Computed density and mean nearest-neighbour distance of crystals of space group P-3m1

The density and mean nearest-neighbour distance given here for 21 crystals of space group P-3m1 came from PBE+D3(BJ) calculations run in the unnamed code. The column of mean atomic mass was derived from the chemical formula alone and was not calculated.

\begin{tabular}{lrrr}
\hline
crystal & mean atomic mass (u) & density (g/cm³) & mean nearest-neighbour distance (Å) \\
\hline
PtTeSe & 133.88 & 10.21 & 2.6214 \\
Pt3Se4S2 & 107.25 & 9.40 & 2.4766 \\
Bi2Se & 165.64 & 9.10 & 3.0174 \\
Bi2Te & 181.85 & 9.02 & 3.1131 \\
Bi2S & 150.01 & 8.75 & 2.9583 \\
ZrPt3Se8 & 109.02 & 8.47 & 2.5464 \\
Bi3Te2S & 152.37 & 8.10 & 2.9928 \\
TiPtSe4 & 93.14 & 7.47 & 2.5365 \\
Hf3SnSe8 & 107.16 & 7.16 & 2.6798 \\
HfSeS & 96.51 & 6.99 & 2.6051 \\
V2Te3Se & 93.94 & 6.86 & 2.6160 \\
Zr2Te3Se & 107.37 & 6.37 & 2.8331 \\
NbWS4 & 67.50 & 6.22 & 2.4356 \\
Sn2Se3S & 84.40 & 5.94 & 2.7639 \\
CaPb3I8 & 139.74 & 5.62 & 3.1745 \\
ZrSeS & 67.42 & 4.86 & 2.6207 \\
Zr3Se2S4 & 62.21 & 4.57 & 2.5992 \\
VMoS4 & 45.86 & 4.51 & 2.3692 \\
Zr3SnS8 & 54.07 & 4.06 & 2.5663 \\
AlB2N3 & 15.10 & 2.31 & 1.5907 \\
CaMgCl4 & 34.36 & 2.30 & 2.6271 \\
\hline
\end{tabular}

In most pairs of crystals, the one with the higher mean atomic mass also had the higher density. Not every pair followed it. CaPb3I8 had a higher mean atomic mass than TiPtSe4 (139.74 u against 93.14 u), but a density of 5.62 g/cm³, which was lower than the 7.47 g/cm³ of TiPtSe4.

CaPb3I8 is the less dense of the two although its atoms are heavier. The reason is that they take up more room, with a volume per atom of 41.3 Å³ against 20.7 Å³ for TiPtSe4. Along Bi2S 8.75 g/cm³, Bi2Se 9.10 g/cm³, Bi2Te 9.02 g/cm³, one element moved down its group while the others stayed the same, and the density did not move steadily either way.